## Table of mean nearest-neighbour distance and surface energy for films with (100) faces

This table holds mean nearest-neighbour distance and surface energy for 10 films with (100) faces. The values come from PET-OMAD-S calculations in UPET.

```
crystal          crystal structure    film  mean nearest-neighbour distance (Å)  surface energy (J/m²)
CsScF4(100)                  I-4m2  12.2 Å                               2.0901                   -0.1
ZrHfN2(100)                   Pmmn   7.9 Å                               2.1409                    2.5
CoNi2Si6(100)               I4/mmm   7.6 Å                               2.2897                    1.6
LaAgSO(100)                 P4/nmm   8.1 Å                               2.3910                    0.6
AlGa2SbAs2(100)             Pmn2_1   6.2 Å                               2.4769                    0.6
RuTe2(100)                    Pnnm   5.3 Å                               2.5235                    1.5
Ta3Ga2(100)                 P4/mbm   6.8 Å                               2.5984                    2.8
La2SnS5(100)                  Pbam   4.0 Å                               2.6894                    0.3
AgAu3Pd2(100)                 C2/m  11.6 Å                               2.7980                    1.2
Ca3Hg2(100)                 P4/mbm   4.2 Å                               3.0227                    0.7
```

Ta3Ga2(100) has the highest surface energy in the table (2.8 J/m²), and CsScF4(100) has the lowest (-0.1 J/m²). Mean nearest-neighbour distance and surface energy show no clear relation in this table.